This table gives calculated values, not measured ones: the mean nearest-neighbour distance, Debye temperature and longitudinal speed of sound of 12 crystals of four elements, obtained with MACE-MPA-0 in MACE.

```
crystal      structure  mean nearest-neighbour distance (Å)  elastic Debye temperature (K)  longitudinal speed of sound (km/s)
CdSnTeS            R3m                               2.8934                          124.8                               2.663
MnPd2Pt2Ru3       Pmmm                               2.6725                          392.5                               5.293
Al3PdPt3Ge          P1                               2.5949                          280.0                               4.342
MnCoIrGe         F-43m                               2.5790                          284.5                               4.883
AlGa3Sb2As2       Amm2                               2.5521                          265.0                               4.298
MnFe7Ni5Pt        P4mm                               2.5263                          442.0                               5.551
MnFeCo3Ni3        P4mm                               2.5001                          464.1                               5.719
CaZn2CdO4         Amm2                               2.0570                          282.8                               5.066
Lu2ScAlO6         C2/m                               1.9895                          336.9                               5.389
HfTiN2O           I4mm                               1.9482                          348.3                               5.677
YSc2Cu3O6         C2/m                               1.9298                          403.3                               6.184
RbGaSiO4          P6_3                               1.8754                          406.6                               5.452
```

A larger mean nearest-neighbour distance tends to go with a lower longitudinal speed of sound in this table. MnPd2Pt2Ru3 departs from this tendency: its mean nearest-neighbour distance is larger than that of AlGa3Sb2As2 (2.6725 Å against 2.5521 Å), yet its longitudinal speed of sound is higher (5.293 km/s against 4.298 km/s). Of all entries, CdSnTeS reaches the largest mean nearest-neighbour distance (2.8934 Å), while RbGaSiO4 shows the smallest (1.8754 Å).